This table contains calculated values of elastic constant C33, elastic constant C13, Young's modulus and lattice parameter a for 8 crystals of space group I4mm that contain nitrogen. All calculations were done in Quantum ESPRESSO 7.5 using PBEsol.

```
crystal   C33 (GPa)  C13 (GPa)  Young's modulus (GPa)  a (Å)
Hf2NbCN2     619.69     110.92                    445   3.17
Ti2NbCN2     612.81     118.05                    491   3.04
Hf2NbC2N     587.46     113.82                    483   3.19
ZrHf2C2N     568.23     107.81                    476   3.25
ScAlGaN3     376.98     159.40                    381   3.04
HfGeN2O      301.91      97.20                     95   3.81
ZrHfN2O      277.75     130.74                    113   3.98
HfTiN2O      269.23     130.79                    120   3.87
```

The 3 crystals that contain oxygen have a mean lattice parameter a of 3.89 Å. For the others, the mean is 3.14 Å. There is a tendency for the lattice parameter a to be smaller in crystals whose elastic constant C33 is higher. One exception is Hf2NbC2N. Its elastic constant C33 is higher than that of ScAlGaN3 (587.46 GPa against 376.98 GPa), but its lattice parameter a, 3.19 Å, is larger than that of ScAlGaN3, 3.04 Å.